I computed the volume per atom and density for 13 crystals that contain lead with rev-vdW-DF2, using VASP 6.6.1, and collect the results in the following table. I did not calculate the mean atomic mass. It is fixed by the chemical formula alone.

| crystal | volume per atom (Å³) | density (g/cm³) | mean atomic mass (u) |
|---|---|---|---|
| SiPbP2 (P3m1) | 26.2 | 4.71 | 74 |
| SnPbI4 (R-3m) | 41.7 | 5.54 | 139 |
| PbBr2 (CdI2 type) | 35.3 | 5.75 | 122 |
| ZnPbSeS (P6_3mc) | 25.6 | 6.21 | 96 |
| InPbSe (R-3m) | 33.4 | 6.64 | 134 |
| InPbS (R-3m) | 29.1 | 6.73 | 118 |
| Si3GePb2C4 (P3m1) | 15.1 | 6.80 | 62 |
| TiPbSO2 (P4/mmm) | 15.4 | 6.88 | 64 |
| SnPb3S4 (Pmm2) | 26.1 | 6.90 | 109 |
| SnPb2Te2Se (P3m1) | 32.0 | 7.50 | 145 |
| SnPb3O4 (I4mm) | 19.8 | 8.41 | 101 |
| SnPbO3 (P4mm) | 14.0 | 8.88 | 75 |
| PbO (Pbcm) | 19.6 | 9.43 | 112 |

In most cases, the crystal with the higher mean atomic mass also has the larger volume per atom. The tendency does not hold for PbO and SiPbP2: although the mean atomic mass of PbO (112 u) is higher than that of SiPbP2 (74 u), the volume per atom of PbO (19.6 Å³) is smaller than that of SiPbP2 (26.2 Å³). Among these crystals, the volume per atom of SnPbI4 is largest, at 41.7 Å³, while that of SnPbO3 is smallest, at 14.0 Å³. Averaged over the 4 crystals that contain oxygen, the volume per atom is 17.2 Å³. The remaining crystals average 29.4 Å³.